# Calculated formation energy and density of crystals of space group P4/mmm

This table holds the formation energy and density that I calculated for 9 crystals of space group P4/mmm. The calculations were done with PBEsol in CP2K.

\begin{tabular}{lrr}
\hline
crystal & formation energy (eV/atom) & density (g/cm³) \\
\hline
SrMgF4 & -3.552 & 3.976 \\
KLaSn2O6 & -2.019 & 6.127 \\
HfSnPb2O6 & -2.011 & 9.560 \\
BaSn2PbO6 & -1.755 & 7.797 \\
Ti2ZnPd & -0.366 & 7.306 \\
Al3NiCu2 & -0.359 & 5.843 \\
HfVNi2 & -0.251 & 10.592 \\
NiWSi2 & -0.159 & 9.799 \\
AgRu & 0.685 & 11.446 \\
\hline
\end{tabular}

The formation energy and the density tend to rise together: a higher formation energy usually comes with a higher density. An exception is Al3NiCu2: its formation energy (−0.359 eV/atom) is higher than that of HfSnPb2O6 (−2.011 eV/atom), yet its density (5.843 g/cm³) is lower than that of HfSnPb2O6 (9.560 g/cm³). The highest formation energy in the table belongs to AgRu (0.685 eV/atom), the lowest to SrMgF4 (−3.552 eV/atom).